For 10 films with (100) faces that contain sulfur, the band gap, surface energy and ionisation energy were calculated with PBEsol using VASP, and the values are given below.

\begin{tabular}{lrrrrr}
\hline
crystal & crystal structure & film & band gap (eV) & surface energy (J/m²) & ionisation energy (eV) \\
\hline
Li2GePbS4(100) & I-42m & 6.5 Å & 2.091 & 0.40 & 6.366 \\
Mg5TeS4(100) & I-4m2 & 6.2 Å & 1.807 & 0.57 & 5.003 \\
Pb2SeS(100) & P4/nmm & 4.3 Å & 1.602 & 0.25 & 4.844 \\
ZnCd2S3(100) & C2 & 18.0 Å & 1.561 & 0.45 & 6.006 \\
Zn6TeSe3S2(100) & C2 & 17.9 Å & 1.522 & 0.46 & 5.473 \\
Mg2SeS(100) & Pmmn & 9.4 Å & 1.075 & 0.94 & 4.899 \\
CdHg4S5(100) & Imm2 & 8.3 Å & 0.868 & 0.26 & 5.627 \\
CdPbS2(100) & Pmn2\_1 & 5.8 Å & 0.755 & 0.67 & 5.008 \\
Pb4Te3S(100) & C2/m & 21.8 Å & 0.671 & 0.48 & 5.122 \\
CuBiS2(100) & Pnma & 12.3 Å & 0.338 & 0.41 & 4.544 \\
\hline
\end{tabular}

No clear relation between the surface energy and the band gap is seen in this table.